### Crystals of three elements compared by density and mean nearest-neighbour distance

The table below lists the density and mean nearest-neighbour distance of 15 crystals of three elements, calculated with SevenNet-0 in SevenNet. The column of mean atomic masses is derived from the formulas and is independent of the calculations.

| crystal | structure | density (g/cm³) | mean atomic mass (u) | mean nearest-neighbour distance (Å) |
|---|---|---|---|---|
| ZrVF6 | Fm-3m | 3.0 | 32.0 | 2.050 |
| HfSiO4 | P-6m2 | 3.2 | 45.1 | 1.707 |
| CaTiO3 | Amm2 | 3.8 | 27.2 | 1.979 |
| MgZrO3 | C2/m | 4.0 | 32.7 | 1.995 |
| Zn3CdS4 | Pm | 4.2 | 54.6 | 2.380 |
| Mn3CdTe4 | R3m | 4.9 | 98.5 | 2.762 |
| MgZn5Sb4 | P-42m | 5.3 | 83.8 | 2.751 |
| W2SO9 | Cmmm | 5.5 | 45.3 | 1.796 |
| LaScO3 | R3c | 5.6 | 46.4 | 2.148 |
| CeCu2Si2 | I4/mmm | 6.6 | 64.7 | 2.535 |
| LaNi2Si | R-3m | 6.7 | 71.1 | 2.503 |
| ZrCoAs | P4_2/mmc | 7.2 | 75.0 | 2.578 |
| CeGa6Pd | P4/mmm | 7.2 | 83.1 | 2.637 |
| CuAuSn8 | C222 | 7.9 | 121.0 | 2.833 |
| CdNi3N | Pm-3m | 8.8 | 60.5 | 2.085 |

No crystal here exceeds CdNi3N in density, and none falls below ZrVF6, whose value of 3.0 g/cm³ compares with 8.8 g/cm³ for CdNi3N. Sorting the table by density shows the mean atomic mass changing in the same direction in most cases, if not in all. Compare CdNi3N with Mn3CdTe4. The former has the higher density, 8.8 g/cm³ against 4.9 g/cm³, but its mean atomic mass is lower, 60.5 u against 98.5 u. The atoms of Mn3CdTe4 are heavier than those of CdNi3N, yet Mn3CdTe4 is less dense. The explanation is the volume per atom, which is 33.3 Å³ for Mn3CdTe4 and only 11.4 Å³ for CdNi3N. Separating out the 5 crystals that contain oxygen gives a mean density of 4.4 g/cm³ for that group and 6.2 g/cm³ for the remainder.